**Computed lattice parameter a, lattice parameter b and density across crystals of space group Imm2 that contain nitrogen**

Here are 7 crystals of space group Imm2 that contain nitrogen, with their lattice parameter a, lattice parameter b and density as calculated with vdW-DF-C09 using SIESTA.

```
crystal    a (Å)   b (Å)  density (g/cm³)
Al3AsPN   3.7123  3.7160              3.2
ZrHfNbN3  3.1756  4.4788              9.9
ZrHfTiN3  3.1428  4.4557              9.0
HfTiNbN3  3.0937  4.3755              9.5
HfNbMoN3  3.0920  4.3664             10.4
HfTiMoN3  3.0534  4.3557              9.7
HfTiWN3   3.0530  4.3544             12.1
```

Looking at density alone, HfTiWN3 leads with 12.1 g/cm³, and Al3AsPN trails with 3.2 g/cm³. Where the lattice parameter a is larger, the density is mostly lower. The tendency has exceptions, among them ZrHfNbN3 and HfTiNbN3. Although the lattice parameter a of ZrHfNbN3 is larger, at 3.1756 Å against 3.0937 Å, its density is higher: 9.9 g/cm³ against 9.5 g/cm³.